**Minimum direct gap and mean nearest-neighbour distance across crystals of space group R3m**

This section reports the minimum direct gap and mean nearest-neighbour distance of 10 crystals of space group R3m. The values were computed at the rev-vdW-DF2 level using VASP.

```
crystal     minimum direct gap (eV)  mean nearest-neighbour distance (Å)
Pb3AsPO8                       3.18                                 1.82
SiC                            1.69                                 1.82
GaB3P2N2                       1.08                                 1.72
Ga2PF                          0.87                                 2.31
MgSnTeS                        0.77                                 2.83
CuBiNCl                        0.65                                 2.37
SrSnS3                         0.57                                 2.76
ScSbTe2Se                      0.30                                 2.88
ZnSnTeSe                       0.29                                 2.72
Ge2BiSb3S8                     0.22                                 2.68
```

The minimum direct gap ranges from 0.22 eV for Ge2BiSb3S8 to 3.18 eV for Pb3AsPO8. A larger mean nearest-neighbour distance usually goes together with a smaller minimum direct gap in this table. The tendency does not hold for MgSnTeS and Ge2BiSb3S8. Of the two, MgSnTeS has the larger mean nearest-neighbour distance, at 2.83 Å compared with 2.68 Å. Its minimum direct gap, however, is larger: 0.77 eV compared with 0.22 eV. Averaged over the 3 crystals that contain phosphorus, the minimum direct gap is 1.71 eV. The remaining crystals average 0.64 eV.

Whether each of these crystals can actually be made is not shown by such calculations. Some are known only on paper.